Calculated values of refractive index, lattice parameter a and maximum zone-centre phonon frequency without LO shift for a set of crystals of space group Fm-3m that contain chlorine

For this table we calculated the refractive index, lattice parameter a and maximum zone-centre phonon frequency without LO shift of 8 crystals of space group Fm-3m that contain chlorine, using PBEsol as implemented in VASP.

```
crystal   long-wavelength refractive index   a (Å)  max. phonon at Γ, no LO shift (cm⁻¹)
Cs2KYCl6                               1.6  11.085                                   286
Cs2TeCl6                               1.8  10.427                                   279
Cs2GeCl6                               1.7  10.206                                   295
Rb2TeCl6                               1.9  10.200                                   288
K2TeCl6                                1.9  10.079                                   294
Rb2TiCl6                               1.9   9.886                                   329
K2TiCl6                                1.9   9.715                                   333
Na2TiCl6                               2.0   9.484                                   340
```

The maximum zone-centre phonon frequency without LO shift spans from 279 cm⁻¹ for Cs2TeCl6 up to 340 cm⁻¹ for Na2TiCl6. As a rule of thumb for this set, the larger the lattice parameter a, the lower the maximum zone-centre phonon frequency without LO shift, with some exceptions. The trend does not hold for Cs2KYCl6 and Cs2TeCl6. Cs2KYCl6 has a larger lattice parameter a than Cs2TeCl6 (11.085 Å and 10.427 Å). Its maximum zone-centre phonon frequency without LO shift of 286 cm⁻¹ is still higher than the 279 cm⁻¹ of Cs2TeCl6. In the series K2TeCl6 294 cm⁻¹, Rb2TeCl6 288 cm⁻¹, Cs2TeCl6 279 cm⁻¹, only one element changes, moving down its group, and the maximum zone-centre phonon frequency without LO shift falls at each step. Of the crystals in the table, 3 contain titanium. Their mean maximum zone-centre phonon frequency without LO shift is 334 cm⁻¹, while the rest average 288 cm⁻¹.